Below are the density, minimum optical phonon frequency and volume per atom of 8 elemental crystals, all computed with PET-OMat-S using UPET.

```
crystal,structure,density (g/cm³),min. optical phonon at Γ (cm⁻¹),volume per atom (Å³)
Au,hcp,18.20,37,18.0
Ta,P6/mmm,16.11,-103,18.7
Co,P6_3/mmc,9.02,103,10.8
Sm,hcp,7.29,40,34.3
In,I4_1/amd,6.67,-30,28.6
Te,P3_121,6.02,79,35.2
Si,I4_1/amd,3.05,121,15.3
Mg,hcp,1.78,131,22.7
```

Where the minimum optical phonon frequency is higher, the density is usually lower. Compare Co and In: the minimum optical phonon frequency of Co is higher (103 cm⁻¹ against -30 cm⁻¹), but its density is higher (9.02 g/cm³ against 6.67 g/cm³). Of all entries, Au has the highest density (18.20 g/cm³) and Mg the lowest density (1.78 g/cm³). In this table a negative frequency denotes an imaginary mode. Its presence means the structure is unstable as given.